### Minimum direct gap and mean nearest-neighbour distance for a set of films that contain antimony

Below are 15 films that contain antimony with their minimum direct gap and mean nearest-neighbour distance, as calculated using VASP 6.6.1 with LDA.

```
crystal          crystal structure                     film  minimum direct gap (eV)  mean nearest-neighbour distance (Å)
CaZn2Sb2(11-20)              P-3m1                    4.4 Å                      1.5                                2.695
InAlSb2(11-20)                 R3m                    4.4 Å                      1.3                                2.653
BiSb3Te4S2(010)                 Cm                    4.2 Å                      1.1                                2.617
In2SbP(11-20)                 P3m1                    6.5 Å                      1.0                                2.580
NaAg2SbS4(100)               I-42m                   15.2 Å                      1.0                                2.412
LiZnSb(11-20)               P6_3mc                    4.3 Å                      0.9                                2.582
CdSb(010)                     Pbca                    8.2 Å                      0.9                                2.758
GaInSb2(11-20)                 R3m                    8.9 Å                      0.9                                2.664
Sb4Te3Se3(010)                  Cm                    8.3 Å                      0.7                                2.679
B3SbAs2(100)                  Imm2                    6.9 Å                      0.5                                2.050
InSb(110)              zinc blende                   13.7 Å                      0.5                                2.788
IrSbS(100)                  Pmn2_1                    3.8 Å                      0.5                                2.361
In5Sb3As2(110)                   –  11 Å, As at the surface                      0.4                                2.705
B3SbAsP(11-20)                P3m1                    6.8 Å                      0.4                                1.997
ZnCdSb3I(010)                   Cc                   15.0 Å                      0.4                                2.695
```

At the top of the mean nearest-neighbour distance range sits InSb(110) with 2.788 Å. At the bottom is B3SbAsP(11-20) with 1.997 Å. In this set, knowing the minimum direct gap of a crystal says little about its mean nearest-neighbour distance.